## Calculated mean nearest-neighbour distance, band gap and formation energy of crystals of space group Cm

We calculated the mean nearest-neighbour distance, band gap and formation energy of 12 crystals of space group Cm using PBE as implemented in the unnamed plane-wave code, and the results are collected in the following table. The column of mean atomic masses is derived from the formulas and is not a result of the calculations.

```
crystal        mean atomic mass (u)  mean nearest-neighbour distance (Å)  band gap (eV)  formation energy (eV/atom)
AlIn3Sb4                     107.31                                2.783           0.00                     -0.1261
AlGaIn3As3N2                  69.39                                2.213           0.00                     -0.1403
Ga4SbAs2P                     72.68                                2.459           0.00                     -0.2868
MgCu5S6                       44.53                                2.276           0.00                     -0.3491
Zn2InAgSe4                    83.67                                2.516           0.00                     -0.5327
Li4GeCS6                      25.40                                2.097           1.26                     -0.6634
AlGa2InS6                     47.36                                2.326           1.00                     -0.6744
Zn5CuO6                       40.54                                1.986           0.00                     -1.2226
YSc2Al3N6                     28.65                                2.027           1.03                     -1.3033
NaMn2HO5                      23.76                                1.729           0.00                     -1.4845
HfSiGeSnO8                    43.83                                1.880           2.28                     -2.2177
Al4Si2GeSnO14                 26.34                                1.734           3.01                     -2.4837
```

In general, a larger mean nearest-neighbour distance goes along with a higher mean atomic mass in this set. For Li4GeCS6 and HfSiGeSnO8 the tendency does not hold. With 2.097 Å, the mean nearest-neighbour distance of Li4GeCS6 is larger than the 1.880 Å of HfSiGeSnO8, yet its mean atomic mass, 25.40 u, is lower than 43.83 u.